Calculated minimum direct gaps of crystals that contain arsenic

The minimum direct gaps in this table were calculated for 13 crystals that contain arsenic with HSE06+D3(BJ). The calculations were run in the unnamed plane-wave code. Structural relaxation had been done earlier, with PBE. The mean atomic mass is taken from the formula of each crystal, not from the calculations.

| crystal | structure | mean atomic mass (u) | minimum direct gap (eV) |
|---|---|---|---|
| GaIn2As2P | P3m1 | 80.03 | 0.27 |
| Al4SbAs2P | R3m | 51.31 | 1.40 |
| Al4BiSbAs2 | R3m | 73.56 | 0.36 |
| Rb6BiAs | P4/mmm | 99.59 | 0.55 |
| In7Sb3As3P | P1 | 101.77 | 0.16 |
| Ga7Sb3As3P | P1 | 79.22 | 0.85 |
| Al3As2P | P3m1 | 43.63 | 2.86 |
| AlInAs2 | R3m | 72.91 | 0.93 |
| Al7Sb3As3P | P1 | 57.85 | 2.32 |
| Al2Ga3SbAs4 | R3m | 68.46 | 0.56 |
| Mg4As2O9 | P-3c1 | 26.07 | 4.94 |
| Li2TaAsO6 | R3 | 36.57 | 4.73 |
| Ga5As4P | R3m | 67.93 | 1.25 |

Mg4As2O9 shows the largest minimum direct gap in the table (4.94 eV), while the smallest belongs to In7Sb3As3P (0.16 eV). The mean atomic mass and the minimum direct gap tend to move in opposite directions: a higher mean atomic mass usually comes with a smaller minimum direct gap.

For Rb6BiAs (mean atomic mass 99.59 u, minimum direct gap 0.55 eV) and GaIn2As2P (mean atomic mass 80.03 u, minimum direct gap 0.27 eV), the tendency fails: the higher mean atomic mass belongs to Rb6BiAs, yet its minimum direct gap is larger. The series Al7Sb3As3P 2.32 eV, Ga7Sb3As3P 0.85 eV, In7Sb3As3P 0.16 eV replaces one element by the next heavier one in its group, and the minimum direct gap decreases each time.